Calculations with PBE+U in VASP were carried out for 9 crystals that contain chromium. The table lists the resulting formation energy and maximum atomic spin moment. The mean atomic mass was not a result of the calculations. It followed from the chemical formula.

```
crystal	structure	formation energy (eV/atom)	mean atomic mass (u)	max. spin moment of an atom (μB)
Cr2SeO5	C2/m	-1.557	32.9	3.71
CsZnCrF6	Imma	-2.975	40.5	2.91
Ca3YCr4O12	Pm	-2.772	30.5	2.57
V3CrPb4O13	R3m	-2.036	59.1	2.89
Cr2Cd3O7	Cmcm	-1.629	46.1	2.17
BaCrFeO4	Cm	-2.238	44.2	4.13
Cr4InTlO9	C2/m	-1.853	44.7	2.92
Li4V3Cr5O16	Cm	-2.405	24.9	2.99
Ca2CrRuO6	P4/mmm	-2.409	32.9	2.77
```

The largest maximum atomic spin moment in the table belonged to BaCrFeO4, at 4.13 μB, and the smallest to Cr2Cd3O7, at 2.17 μB. Sorting the entries by formation energy did not bring any order into the maximum atomic spin moment.

These calculations did not establish whether every crystal listed could be made. Some of them existed only on paper.